The table below lists the volume per atom and bulk modulus of 11 crystals of three elements, all calculated with PBEsol in VASP 6.6.1.

| crystal | structure | volume per atom (Å³) | bulk modulus (GPa) |
|---|---|---|---|
| ZrV2C3 | I4/mmm | 10.190 | 268.92 |
| ScHfN2 | P4/mmm | 11.186 | 257.32 |
| W3Si4Ge2 | C2/m | 13.892 | 218.38 |
| ZnSiO3 | Imm2 | 8.768 | 213.95 |
| TiTaAl4 | Amm2 | 15.670 | 129.91 |
| ZnCdO2 | R3m | 13.917 | 117.49 |
| ZrVGe2 | P4/mmm | 17.760 | 115.34 |
| LaYS2 | P4/mmm | 22.512 | 95.42 |
| BaBe2P2 | I4/mmm | 17.419 | 72.02 |
| BaAuAs | P-6m2 | 26.567 | 59.83 |
| ScTlSe2 | R-3m | 24.998 | 49.75 |

There is a general tendency for the volume per atom to be smaller in crystals whose bulk modulus is higher, even if not every pair follows it. A case that runs against it is ScHfN2, whose bulk modulus of 257.32 GPa exceeds the 213.95 GPa of ZnSiO3, while its volume per atom of 11.186 Å³ is larger than the value for ZnSiO3, 8.768 Å³. Of all the crystals in the table, ZrV2C3 has the highest bulk modulus, 268.92 GPa, and ScTlSe2 the lowest, 49.75 GPa.